## Results for films that contain palladium: density of states near the Fermi level and work function

Here we collect density of states near the Fermi level and work function of 15 films that contain palladium, each value calculated with HSE06 using the unnamed plane-wave code. The structures come from an earlier relaxation with r2SCAN, a different method from the one used here.

| crystal | crystal structure | film | DOS within 0.2 eV of the Fermi level (states/eV per atom) | work function (eV) |
|---|---|---|---|---|
| PdPt2(110) | I4/mmm | 7.8 Å | 0.9 | 5.5 |
| Pd2Te3(11-20) | R-3 | 10.6 Å | 0.4 | 5.1 |
| AlPd8(001) | I4/mmm | 7.7 Å | 0.7 | 4.9 |
| Ag2Pd7(10-11) | P-31m | 10.6 Å | 0.8 | 4.7 |
| TaPd8(100) | I4/mmm | 8.2 Å | 0.5 | 4.7 |
| AuPd2Te6(11-20) | P-31m | 14.2 Å | 0.3 | 4.6 |
| ZrPd7As2(100) | I4/mmm | 8.1 Å | 0.3 | 4.5 |
| NiPdSn4(101) | P4/mmm | 7.3 Å | 0.4 | 4.5 |
| Cu4Pd(010) | I4/m | 7.3 Å | 0.2 | 4.4 |
| V4Pd5(001) | I4/mmm | 3.7 Å | 0.8 | 4.4 |
| ScPd7As2(100) | I4/mmm | 6.0 Å | 0.3 | 4.3 |
| Ta8Pd(100) | I4/mmm | 14.4 Å | 0.7 | 3.8 |
| BaPdSiGe2(100) | I4mm | 9.0 Å | 0.4 | 3.6 |
| Ti2Pd(101) | I4/mmm | 5.9 Å | 0.8 | 3.5 |
| BaPdAs(11-20) | P-6m2 | 8.6 Å | 0.4 | 3.2 |

We find no clear link between the work function and the density of states near the Fermi level for these crystals. The work function is largest for PdPt2(110) (5.5 eV) and smallest for BaPdAs(11-20) (3.2 eV).